Results for films that contain nitrogen (ionisation energy, band gap and electron affinity)

For this table I ran VASP 6.6.1 with HSEsol on 6 films that contain nitrogen and took their ionisation energy, band gap and electron affinity from the output. I should mention that the geometries were relaxed beforehand with PBE.

| crystal | crystal structure | film | ionisation energy (eV) | band gap (eV) | electron affinity (eV) |
|---|---|---|---|---|---|
| HfNF(100) | Pmn2_1 | 8.3 Å | 5.0 | 2.949 | 2.09 |
| AlB2N3(100) | Imm2 | 4.1 Å | 6.4 | 2.436 | 3.96 |
| Sc2GaN3(10-10) | P-3m1 | 10.9 Å | 5.0 | 1.951 | 3.04 |
| AlGaPN(11-20) | R3m | 5.3 Å | 5.9 | 1.556 | 4.38 |
| Al2InP2N(11-20) | P3m1 | 5.6 Å | 5.7 | 1.398 | 4.32 |
| B2PN(11-20) | R3m | 7.3 Å | 5.5 | 1.060 | 4.48 |

- The band gap ranges from 1.060 eV for B2PN(11-20) up to 2.949 eV for HfNF(100).
- There is a loose tendency for crystals with a larger band gap to have a smaller electron affinity.
- Compare AlB2N3(100) with Sc2GaN3(10-10). The band gap of AlB2N3(100) is 2.436 eV, that of Sc2GaN3(10-10) 1.951 eV, but the electron affinity of AlB2N3(100), 3.96 eV, is larger than that of Sc2GaN3(10-10), 3.04 eV.
- Split by whether they contain phosphorus, the crystals give mean band gaps of 1.338 eV (those 3) and 2.445 eV (the rest).